Crystals that contain silicon, with calculated volume per atom, minimum direct gap and formation energy

Calculations with SCAN+rVV10 in VASP 6.6.1 gave the volume per atom, minimum direct gap and formation energy of the 11 crystals that contain silicon listed here. Unlike the other columns, the mean atomic mass was derived from the formula rather than calculated.

| crystal | mean atomic mass (u) | volume per atom (Å³) | minimum direct gap (eV) | formation energy (eV/atom) |
|---|---|---|---|---|
| Zn2SiSnP4 (I-4) | 50.2 | 20.422 | 1.711 | -0.287 |
| SiTe2 (I-42d) | 94.4 | 33.336 | 1.746 | -0.026 |
| SiS2 (I-42d) | 30.7 | 21.645 | 3.497 | -0.810 |
| SiO2 (P6_222) | 20.0 | 13.553 | 6.349 | -3.098 |
| Mg2SiGeO6 (C2/m) | 24.5 | 8.526 | 4.485 | -2.640 |
| SiO2 (P3_221) | 20.0 | 12.307 | 6.827 | -3.113 |
| Li2MgSiSe3S (Cm) | 41.9 | 22.091 | 3.023 | -1.176 |
| CdSiAs2 (I-42d) | 72.6 | 23.631 | 1.052 | -0.149 |
| SiSnPb2P4 (I-4) | 85.6 | 24.592 | 0.554 | 0.080 |
| SiO2 (C222_1) | 20.0 | 14.364 | 6.226 | -3.094 |
| SiO2 (I-42d) | 20.0 | 14.641 | 6.467 | -3.096 |

No crystal in the table exceeded SiTe2 in volume per atom, which came to 33.336 Å³, and none fell below Mg2SiGeO6, at 8.526 Å³. Crystals with a higher mean atomic mass tended to have a larger volume per atom as well. Compared with SiO2 (C222_1), Mg2SiGeO6 had a higher mean atomic mass, 24.5 u against 20.0 u, but a smaller volume per atom, 8.526 Å³ against 14.364 Å³, contrary to the tendency. Averaged over the 5 crystals that contain oxygen, the volume per atom was 12.678 Å³, and over the rest 24.286 Å³.